## Table of effective electron mass and band gap: crystals that contain zirconium

The following table gives effective electron mass and band gap for 12 crystals that contain zirconium. These are calculated values, obtained with VASP at the r2SCAN level. Relaxed structures from PBEsol served as the starting point for these calculations.

```
crystal            electron mass (mₑ)  band gap (eV)
Sr3ZrHf2O9 (Cmmm)                0.50           4.17
CaZrO3 (P4mm)                    0.68           4.03
MgZrHfO5 (Amm2)                  2.01           5.09
ZrHf2O6 (P-3m1)                  1.05           4.11
Zr3HfO8 (I-42m)                  0.84           4.70
ZrSiO4 (I4_1/a)                  3.80           4.83
Mg2ZrTiO6 (Fm-3m)                0.32           1.88
ZrHf2SiO8 (I-4m2)                0.61           4.85
ZrGeO4 (Pc)                      0.96           4.19
SrZrO3 (P4mm)                    0.61           3.95
ZrSiSn2O8 (Cmm2)                 0.36           2.67
BaZrB2O6 (R-3)                   1.39           4.98
```

A larger band gap tends to go with a larger effective electron mass, although not in every case. ZrHf2SiO8 and ZrHf2O6 are an exception: the band gap of ZrHf2SiO8 is larger (4.85 eV against 4.11 eV), but its effective electron mass of 0.61 mₑ is smaller than that of ZrHf2O6 (1.05 mₑ).

ZrSiO4 shows the largest effective electron mass in the table, at 3.80 mₑ, whilst Mg2ZrTiO6 shows the smallest, at 0.32 mₑ. Although the band gap of ZrSiO4 (4.83 eV) is close to that of ZrHf2SiO8 (4.85 eV), their effective electron masses differ markedly: 3.80 mₑ against 0.61 mₑ.